Electron affinity and band gap for a set of films with (100) faces that contain phosphorus

The table lists 6 films with (100) faces that contain phosphorus with their electron affinity and band gap. We calculate all values with PBE+D3(BJ) in GPAW 26.7.0. PBE provides the relaxed structures. The calculations here start from them.

```
crystal        crystal structure   film  electron affinity (eV)  band gap (eV)
Ga2SbP(100)               Pmn2_1  8.3 Å                    3.83            1.3
Ga2AsP(100)               Pmn2_1  4.0 Å                    3.56            1.9
In3Sb2P(100)               I-4m2  6.8 Å                    4.26            0.2
GaIn2P3(100)               I-4m2  6.1 Å                    4.66            0.5
Ga3In2P5(100)               Imm2  4.0 Å                    3.71            1.9
LiBeP(100)                P4/nmm  7.2 Å                    2.76            1.6
```

The table shows a trend. The band gap is usually smaller in crystals whose electron affinity is larger. An exception is Ga3In2P5(100) against LiBeP(100): Ga3In2P5(100) has the larger electron affinity of the two (3.71 eV against 2.76 eV), yet its band gap of 1.9 eV is larger than that of LiBeP(100) (1.6 eV). The 3 crystals that contain indium have a mean band gap of 0.9 eV. The others have a mean of 1.6 eV.